## Calculated values of density of states near the Fermi level and defect formation energy for point defects in crystals that contain tin

For 9 point defects in crystals that contain tin, the density of states near the Fermi level and defect formation energy were calculated with PBE+D3(BJ) using VASP, and the results are given in the table.

| crystal | crystal structure | defect | DOS within 0.4 eV of the Fermi level (states/eV per atom) | defect formation energy (eV) |
|---|---|---|---|---|
| TiSnS4 | P2/m | S-on-Sn antisite, cell of 24 atoms | 0.13 | 1.950 |
| PtSnSe3S | P3m1 | Cu interstitial, cell of 25 atoms | 0.24 | 0.733 |
| HfNbSnS6 | P3m1 | S vacancy (site 1 of 6), cell of 35 atoms | 0.27 | 1.808 |
| TiSnSe4 | P2/m | Sn-on-Se antisite (next to 2 Sn and 1 Ti), cell of 24 atoms | 0.32 | 0.323 |
| ReMoSn2S8 | P3m1 | S vacancy (site 2 of 8), cell of 35 atoms | 0.33 | 1.191 |
| NbSnS4 | P3m1 | Sn interstitial, cell of 25 atoms | 0.34 | 0.402 |
| TiSn3Se8 | P2/m | Sn vacancy (site 1 of 2), cell of 23 atoms | 0.42 | 2.795 |
| ZrSnTe4 | P2/m | Sn interstitial, cell of 25 atoms | 0.45 | −0.238 |
| ZrTi2SnTe8 | P2/m | Te vacancy (next to 2 Ti and 1 Zr), cell of 23 atoms | 0.46 | 1.904 |

The density of states near the Fermi level is highest for the Te vacancy in ZrTi2SnTe8 (0.46 states/eV per atom) and lowest for the S-on-Sn antisite in TiSnS4 (0.13 states/eV per atom). When the crystals are compared by density of states near the Fermi level, no consistent pattern in the defect formation energy emerges. A mean density of states near the Fermi level of 0.26 states/eV per atom is obtained for the 5 crystals that contain sulfur, and one of 0.41 states/eV per atom for the rest.